Crystals of space group C2/m: effective hole mass, formation energy, density and mean nearest-neighbour distance

For 9 crystals of space group C2/m, we collect here the effective hole mass, formation energy, density and mean nearest-neighbour distance as obtained from LDA calculations carried out in GPAW.

```
crystal     hole mass (mₑ)  formation energy (eV/atom)  density (g/cm³)  mean nearest-neighbour distance (Å)
Hf2SiGeO8            1.676                       -3.07            7.836                                 1.86
SiGeSn2O8            1.318                       -2.21            6.407                                 1.85
Na2LiY3S6            0.640                       -2.00            3.454                                 2.71
Na3Lu2YS6            0.480                       -1.97            4.705                                 2.69
Ba3SrLi4P4           0.219                       -0.98            3.857                                 2.77
Ca2MgC3N6            0.926                       -0.97            2.487                                 1.50
CaMg2C3N6            1.030                       -0.89            2.534                                 1.48
SrCaMg4Sb4           0.215                       -0.78            4.270                                 2.89
Mg3SbAs              0.168                       -0.50            3.942                                 2.68
```

Of all entries, SrCaMg4Sb4 shows the largest mean nearest-neighbour distance and CaMg2C3N6 the smallest. Crystals with a larger effective hole mass tend to have a smaller mean nearest-neighbour distance. An example of an exception is provided by Hf2SiGeO8 and Ca2MgC3N6. The effective hole mass is larger for Hf2SiGeO8 (1.676 mₑ) than for Ca2MgC3N6 (0.926 mₑ), but the mean nearest-neighbour distance is larger for Hf2SiGeO8, at 1.86 Å against 1.50 Å.